The entries of the following table give the density and mean nearest-neighbour distance of 14 crystals of space group P4/mmm, as computed with PBEsol in the unnamed code. The mean atomic mass given in the table is not a calculated result but follows directly from the chemical formula.

| crystal | density (g/cm³) | mean nearest-neighbour distance (Å) | mean atomic mass (u) |
|---|---|---|---|
| HfAlPd6 | 11.8 | 2.729 | 105.5 |
| Co2RhMo | 10.9 | 2.567 | 79.2 |
| Ba2Hf3PbO9 | 9.0 | 2.240 | 77.4 |
| MnFe5Co4 | 8.7 | 2.417 | 57.0 |
| Fe2SnPbO6 | 8.1 | 2.046 | 53.4 |
| Al4GaIr5 | 14.1 | 2.592 | 113.9 |
| Al7Ga | 3.3 | 2.828 | 32.3 |
| Pt3Ir | 21.8 | 2.723 | 194.4 |
| Al5Co4Ru | 6.7 | 2.465 | 47.2 |
| HfTiPd6 | 12.0 | 2.743 | 108.1 |
| Al7Si | 2.8 | 2.799 | 27.1 |
| TaW | 18.3 | 2.768 | 182.4 |
| CdPbO2 | 9.6 | 2.475 | 87.9 |
| InMo3 | 10.0 | 2.733 | 100.7 |

Among all entries, the largest mean nearest-neighbour distance is found for Al7Ga and the smallest mean nearest-neighbour distance for Fe2SnPbO6, with values of 2.828 Å and 2.046 Å respectively. Here the mean atomic mass varies without any evident dependence on the mean nearest-neighbour distance. Although the mean nearest-neighbour distance of Al7Si (2.799 Å) is close to that of TaW (2.768 Å), the mean atomic mass is 27.1 u for the one and 182.4 u for the other.